# Degrees of spin polarisation near the Fermi level of crystals that contain cobalt

For 20 crystals that contain cobalt, degrees of spin polarisation near the Fermi level were computed using PBE in VASP 6.6.1, and the results are collected below. Mean atomic masses come from the formulas, not from the calculations.

```
crystal             degree of spin polarisation (%)  mean atomic mass (u)
CoNiPt2 (Pmmm)                                57.08                   127
CoPdPtRu (Pmmm)                               15.34                   115
CoIrMo6 (Pm-3)                                11.48                   103
Co2W (cubic Laves)                            14.84                   101
Co4GeBi (P-6m2)                               30.78                    86
Co2CuRu3 (Pm)                                 18.60                    81
NdCoAuSi3 (P-6m2)                             49.20                    81
LaCoAsO (P4/nmm)                              27.99                    72
CoPb2TeO6 (Fm-3m)                             99.40                    70
NbCo2Ni (Pmm2)                                38.13                    67
Co5Pd (P-6m2)                                 66.07                    67
Fe2Co7Pd (P3m1)                               66.47                    63
Co3Cu5 (P-6m2)                                72.91                    62
Co2NiCu (P-6m2)                               65.81                    60
Co3Ni4Cu (P4mm)                               72.67                    59
MnCo3 (P4/mmm)                                52.90                    58
Mn2Fe3CoNi4 (P4mm)                            21.37                    57
Fe4Co (I4/m)                                   0.05                    56
CoNiSiGe (P4mm)                               34.00                    55
Al2CoNi (Cmcm)                                11.93                    43
```

Here the mean atomic mass gives no useful hint about the degree of spin polarisation near the Fermi level. At 99.40 %, the degree of spin polarisation near the Fermi level of CoPb2TeO6 is the highest in the set, while Fe4Co sits at the bottom with 0.05 %. Calculations of this kind do not show whether all of these crystals can be made. Some exist only on paper.